Using LAMMPS 22 Jul 2025 with EAM, the surface energy and mean nearest-neighbour distance were calculated for 16 films with (001) faces that contain molybdenum. The table below shows what came out.

| crystal | crystal structure | film | surface energy (J/m²) | mean nearest-neighbour distance (Å) |
|---|---|---|---|---|
| WMo6(001) | C2/m | 15.7 Å | 2.6 | 2.6940 |
| W3Mo2(001) | C2/m | 5.0 Å | 2.6 | 2.6962 |
| W2Mo(001) | Fmmm | 20.2 Å | 2.7 | 2.7285 |
| W5Mo2(001) | C2/m | 5.3 Å | 2.7 | 2.6687 |
| TiMo2(001) | Fmmm | 19.7 Å | 2.3 | 2.7298 |
| Pt2Mo(001) | Immm | 16.5 Å | 2.3 | 2.6988 |
| W3Mo4(001) | C2/m | 5.2 Å | 2.6 | 2.6714 |
| TaMo2(001) | Cmcm | 6.7 Å | 2.2 | 2.7342 |
| NiMo(001) | P4/nmm | 10.9 Å | 2.7 | 2.5537 |
| Mo(001) | bcc | 9.4 Å | 2.5 | 2.7197 |
| WMo(001) | P2_1/m | 5.2 Å | 2.5 | 2.6573 |
| W2Mo3(001) | C2/m | 8.1 Å | 3.0 | 2.6552 |
| Ta6Mo(001) | C2/m | 21.7 Å | 2.4 | 2.7959 |
| TaW2Mo(001) | C2/c | 9.0 Å | 2.3 | 2.7273 |
| W2Mo5(001) | C2/m | 15.5 Å | 2.8 | 2.6869 |
| Ta2Mo5(001) | I4/mmm | 11.1 Å | 2.3 | 2.7556 |

The crystal with the largest mean nearest-neighbour distance is Ta6Mo(001) (2.7959 Å), and the one with the smallest mean nearest-neighbour distance is NiMo(001) (2.5537 Å). There is a tendency in the table: where the surface energy is higher, the mean nearest-neighbour distance is usually smaller. It is a tendency, not a strict law, so some crystals may not follow it. One exception is given by W2Mo(001) and WMo(001), with values of surface energy of 2.7 J/m² and 2.5 J/m² and values of mean nearest-neighbour distance of 2.7285 Å and 2.6573 Å. Here the crystal with the higher surface energy, W2Mo(001), has the larger mean nearest-neighbour distance.